## Computed maximum shift of a host atom, outward shift of the neighbours and defect formation energy of chromium vacancies

Calculations with UPET 0.3.1 at the PET-OMat-S level supply the maximum shift of a host atom, outward shift of the neighbours and defect formation energy of the 9 chromium vacancies assembled in the table.

| crystal | crystal structure | defect | max. shift of a host atom (Å) | mean outward shift of neighbours (Å) | defect formation energy (eV) |
|---|---|---|---|---|---|
| Cr2MoSi6 | C222 | Cr vacancy, cell of 35 atoms | 0.1 | -0.041 | 2.57 |
| CrB2 | P6/mmm | Cr vacancy, cell of 23 atoms | 0.0 | -0.040 | -0.13 |
| Cr | bcc | Cr vacancy, cell of 31 atoms | 0.0 | -0.026 | 2.91 |
| CrSb2 | I4/mcm | Cr vacancy, cell of 23 atoms | 0.1 | 0.029 | 0.16 |
| CrMoC2 | P-3m1 | Cr vacancy, cell of 35 atoms | 0.1 | 0.050 | 4.32 |
| TaCrMo2N4 | P-6m2 | Cr vacancy, cell of 31 atoms | 0.1 | 0.058 | 1.61 |
| CrMoN2 | Pmm2 | Cr vacancy, cell of 31 atoms | 0.1 | 0.062 | 0.68 |
| TiCrS4 | Cmmm | Cr vacancy, cell of 23 atoms | 0.2 | 0.098 | 3.79 |
| Cr4Se3S3 | R3 | Cr vacancy (site 2 of 4), cell of 29 atoms | 0.2 | 0.100 | 1.41 |

On the whole, the outward shift of the neighbours and the maximum shift of a host atom rise together: where the outward shift of the neighbours is larger, the maximum shift of a host atom is usually larger too. One pair that goes against it is the Cr vacancy in Cr and the Cr vacancy in Cr2MoSi6. Although the Cr vacancy in Cr has the larger outward shift of the neighbours, -0.026 Å compared with -0.041 Å, its maximum shift of a host atom of 0.0 Å is smaller than the 0.1 Å of the Cr vacancy in Cr2MoSi6. Of the crystals in the table, the Cr vacancy in Cr4Se3S3 has the largest outward shift of the neighbours, at 0.100 Å, while the Cr vacancy in Cr2MoSi6 has the smallest, at -0.041 Å.

Throughout, the defects are taken to be neutral, and their energies are referred to the pure elements with which atoms are exchanged.